A look at point defects in crystals that contain barium through their change in volume per atom and maximum gap near the Fermi level

What follows is a table of 10 point defects in crystals that contain barium. For each, the change in volume per atom and maximum gap near the Fermi level come from calculations with r2SCAN, carried out in GPAW 26.7.0.

| crystal | crystal structure | defect | change in volume (%) | max. gap near the Fermi level (eV) |
|---|---|---|---|---|
| BaHf2PbO6 | Pmm2 | 16.7% N | 2.7 | 1.5 |
| BaSrZr2O6 | Imm2 | 16.7% F | 2.3 | 4.1 |
| BaTe2 | I4/mcm | 12.5% Cs | 1.9 | 0.8 |
| Ba2ZrSnO6 | P4/mmm | 16.7% N | 1.9 | 2.6 |
| BaBrF | P4/nmm | Se-doped, cell of 24 atoms | 0.6 | 3.6 |
| BaAlBO3F2 | P-62c | 25% La | -1.4 | 7.0 |
| BaCdSbF | P4/nmm | 25% Si | -2.5 | 0.5 |
| Ba3SeS2 | P-6m2 | 16.7% La | -4.4 | 1.7 |
| BaS | rock salt | 25% La | -7.3 | 1.8 |
| BaH2 | Pnma | Sc-doped, cell of 24 atoms | -7.6 | 2.3 |

- The maximum gap near the Fermi level ranges from 0.5 eV for BaCdSbF with 25% Si up to 7.0 eV for BaAlBO3F2 with 25% La.
- There is no evident pattern connecting the maximum gap near the Fermi level with the change in volume per atom among these crystals.
- The 4 crystals that contain oxygen have a mean maximum gap near the Fermi level of 3.8 eV, while the rest average 1.8 eV.